Results of a calculation of Young's modulus, transverse speed of sound and Poisson's ratio for crystals with the Heusler structure

In a series of GPAW calculations with r2SCAN, the Young's modulus, transverse speed of sound and Poisson's ratio were determined for 7 crystals with the Heusler structure, and the table summarizes the outcome.

<table>
<tr><th>crystal</th><th>Young's modulus (GPa)</th><th>transverse speed of sound (km/s)</th><th>Poisson's ratio</th></tr>
<tr><td>MnGaCo2</td><td>259.65</td><td>3.415</td><td>0.2751</td></tr>
<tr><td>LiGa2Ni</td><td>143.35</td><td>2.862</td><td>0.2848</td></tr>
<tr><td>LiPd2Si</td><td>123.85</td><td>2.394</td><td>0.3648</td></tr>
<tr><td>LiAl2Rh</td><td>165.38</td><td>3.579</td><td>0.2883</td></tr>
<tr><td>MnCo2Ge</td><td>277.31</td><td>3.498</td><td>0.2850</td></tr>
<tr><td>Li2TlPb</td><td>31.47</td><td>1.191</td><td>0.3429</td></tr>
<tr><td>Hf2CoPd</td><td>136.32</td><td>1.997</td><td>0.3542</td></tr>
</table>

As a rule, though not without exceptions, the crystals with a higher transverse speed of sound are also those with a higher Young's modulus. An exception to the trend appears when LiPd2Si is compared with Hf2CoPd. The transverse speed of sound of LiPd2Si, 2.394 km/s, is higher than that of Hf2CoPd, 1.997 km/s, and still its Young's modulus is lower, 123.85 GPa against 136.32 GPa.